We ran PBEsol calculations in Quantum ESPRESSO on 12 crystals of space group Pm-3m, and what you see in the table are the resulting linear thermal expansion coefficient at 300 K and shear modulus.

| crystal | linear thermal expansion at 300 K (×10⁻⁶/K) | shear modulus (GPa) |
|---|---|---|
| TiAl3N4 | 7 | 202.9 |
| LaSc3As4 | 12 | 49.2 |
| ScIn3N4 | 11 | 108.7 |
| Ba3SrCl8 | 22 | 13.3 |
| Sc3PbC | 9 | 83.5 |
| Sc3PbB | 9 | 70.8 |
| Zr4PN3 | 10 | 131.4 |
| Ba4Se3S | 14 | 23.6 |
| La4PTe3 | 12 | 31.7 |
| Sr3CaTe4 | 16 | 22.6 |
| Y3PbS4 | 14 | 43.3 |
| K8Se3S | 26 | 9.1 |

If you sort by linear thermal expansion coefficient at 300 K, the shear modulus mostly goes down, so a larger linear thermal expansion coefficient at 300 K tends to come with a lower shear modulus. Not every crystal fits, though. ScIn3N4 has a linear thermal expansion coefficient at 300 K of 11 ×10⁻⁶/K against 9 ×10⁻⁶/K for Sc3PbB, but its shear modulus, at 108.7 GPa, is higher than the 70.8 GPa of Sc3PbB.

Among these crystals, TiAl3N4 has the highest shear modulus, 202.9 GPa, while K8Se3S has the lowest, 9.1 GPa. Take the 3 crystals that contain nitrogen. Their mean shear modulus is 147.7 GPa. For the remaining crystals it's 38.6 GPa.